## Sulfur vacancies in crystals that contain sulfur, calculated outward shift of the neighbours and gap between filled and empty levels

The table below lists the outward shift of the neighbours and gap between filled and empty levels of 13 sulfur vacancies in crystals that contain sulfur, calculated with PBEsol in Quantum ESPRESSO.

| crystal | crystal structure | defect | mean outward shift of neighbours (Å) | gap between filled and empty levels (eV) |
|---|---|---|---|---|
| Pb6SeS5 | P2/m | S vacancy (site 3 of 3), cell of 23 atoms | -0.06 | 0.000 |
| Pb5SeS4 | R-3m | S vacancy (site 2 of 2), cell of 29 atoms | -0.07 | 0.168 |
| ZrS2 | – | S vacancy, sheet, cell of 35 atoms | 0.39 | 0.000 |
| Al2S3 | R-3c | S vacancy, cell of 29 atoms | -0.19 | 1.566 |
| Cd2HgS3 | P3m1 | S vacancy (site 2 of 6), cell of 35 atoms | -0.33 | 0.847 |
| Cd2SeS | P-4m2 | S vacancy, cell of 31 atoms | -0.27 | 1.429 |
| Zn2SeS | P3m1 | S vacancy (site 2 of 3), cell of 35 atoms | -0.12 | 1.333 |
| WS2 | – | S vacancy, sheet, cell of 35 atoms | -0.02 | 1.406 |
| Pb4TeSe2S | C2/m | S vacancy, cell of 31 atoms | -0.01 | 0.179 |
| Pb3SeS2 | I4/mmm | S vacancy, cell of 29 atoms | -0.08 | 0.227 |
| CdPb2SeS2 | P-3m1 | S vacancy, cell of 23 atoms | 0.00 | 0.046 |
| Cd3SeS2 | P31m | S vacancy (site 2 of 2), cell of 35 atoms | -0.24 | 1.411 |
| LiHS | Pmc2_1 | S vacancy (site 2 of 2), cell of 23 atoms | -1.58 | 3.443 |

As a rule, the outward shift of the neighbours tends to be smaller where the gap between filled and empty levels is larger. Compare the S vacancy in Al2S3 and the S vacancy in Cd2HgS3: the S vacancy in Al2S3 has a larger gap between filled and empty levels, 1.566 eV against 0.847 eV, and still its outward shift of the neighbours of -0.19 Å is larger than the -0.33 Å of the S vacancy in Cd2HgS3. Likewise, the S vacancy in WS2 has a larger gap between filled and empty levels than the S vacancy in Pb3SeS2, at 1.406 eV compared with 0.227 eV, and still its outward shift of the neighbours is larger, with -0.02 Å for the S vacancy in WS2 against -0.08 Å for the S vacancy in Pb3SeS2. The mean gap between filled and empty levels is 0.124 eV among the 5 crystals that contain lead and 1.429 eV among all others.